This table gives calculated values of the band gap, ionisation energy, surface energy and electron affinity for 10 films with (010) faces. The calculations used LDA as implemented in CP2K 2026.2.

```
crystal,crystal structure,film,band gap (eV),ionisation energy (eV),surface energy (J/m²),electron affinity (eV)
Ge2SnN4(010),P2_1/m,8.0 Å,0.3,6.0,2.1,5.7
ZrTiO4(010),Pc,14.8 Å,2.6,7.6,1.4,4.9
AlGa2N3(010),Immm,8.3 Å,0.8,4.8,1.3,4.0
Al2GaAs2P(010),Imm2,17.8 Å,1.0,5.3,1.0,4.3
AlIn2SbP2(010),Imm2,8.6 Å,0.6,4.8,0.7,4.2
CdAs(010),Pbca,7.8 Å,0.7,4.7,0.6,4.0
Zn3Hg2SeS4(010),Imm2,7.9 Å,1.0,5.4,0.5,4.4
SnS(010),Pnma,4.0 Å,1.0,5.2,0.5,4.2
Sn3Te2Se(010),C2/m,13.1 Å,0.4,4.7,0.4,4.3
GeSnS2(010),Cm,3.9 Å,1.0,5.0,0.3,4.0
```

There is a tendency for a larger electron affinity to go with a higher ionisation energy. One counterexample is Sn3Te2Se(010), whose electron affinity of 4.3 eV is larger than that of GeSnS2(010) (4.0 eV), although its ionisation energy, 4.7 eV, is lower than the 5.0 eV of GeSnS2(010).